## Summary of band gap, density and volume per atom for crystals of space group Cmcm that contain sulfur

The table below lists the band gap, density and volume per atom of 6 crystals of space group Cmcm that contain sulfur. All values were calculated with PBE+D3(BJ) in VASP 6.6.1.

| crystal | band gap (eV) | density (g/cm³) | volume per atom (Å³) |
|---|---|---|---|
| AgAuS | 0.47 | 9.47 | 19.7 |
| Ta2NiS5 | 0.00 | 6.38 | 18.9 |
| WMo3S8 | 0.78 | 5.82 | 17.3 |
| CuBiSCl2 | 0.68 | 5.87 | 21.3 |
| CuAgS | 0.51 | 6.45 | 17.5 |
| LiAgS | 1.46 | 4.62 | 17.6 |

In most cases, a larger band gap goes together with a lower density. One exception: AgAuS has a larger band gap than Ta2NiS5 (0.47 eV against 0.00 eV), while the density of AgAuS is higher (9.47 g/cm³ against 6.38 g/cm³). The highest density in the table belongs to AgAuS (9.47 g/cm³), and the lowest belongs to LiAgS (4.62 g/cm³). PBE+D3(BJ) generally underestimates band gaps compared with measurement.